For 11 films that contain magnesium, the table gives the mean nearest-neighbour distance and ionisation energy as calculated with r2SCAN+D3(BJ). The calculations were run in the unnamed code.

| crystal | crystal structure | film | mean nearest-neighbour distance (Å) | ionisation energy (eV) |
|---|---|---|---|---|
| Mg2V2O7(110) | C2/m | 10.1 Å | 1.76 | 7.861 |
| Mg2SnS3(10-10) | P-3m1 | 6.6 Å | 2.43 | 5.987 |
| MgTiO3(11-20) | R3c | 10.1 Å | 1.87 | 7.312 |
| MgZnHgTe3(100) | Imm2 | 11.2 Å | 2.69 | 5.411 |
| MgZn2N2(10-11) | P-3m1 | 7.7 Å | 2.06 | 4.037 |
| MgMoN2(11-20) | P6_3/mmc | 7.2 Å | 2.00 | 3.663 |
| MgZnO2(010) | C2/m | 6.0 Å | 1.99 | 5.045 |
| MgZn2Te3(100) | Imm2 | 10.9 Å | 2.63 | 5.602 |
| MgHgTe2(110) | I-42d | 9.1 Å | 2.75 | 5.615 |
| MgGeN2(11-20) | P3m1 | 9.7 Å | 1.85 | 4.955 |
| Mg3N2(11-20) | R-3c | 10.8 Å | 2.04 | 2.921 |

The two ends of the mean nearest-neighbour distance column are MgHgTe2(110), whose value of 2.75 Å is the largest, and Mg2V2O7(110), whose value of 1.76 Å is the smallest. The values in the table do not show any clear tendency linking the mean nearest-neighbour distance with the ionisation energy. A similar mean nearest-neighbour distance does not mean a similar ionisation energy here. The mean nearest-neighbour distance is 1.87 Å for MgTiO3(11-20) and 1.85 Å for MgGeN2(11-20), while the ionisation energy is 7.312 eV and 4.955 eV.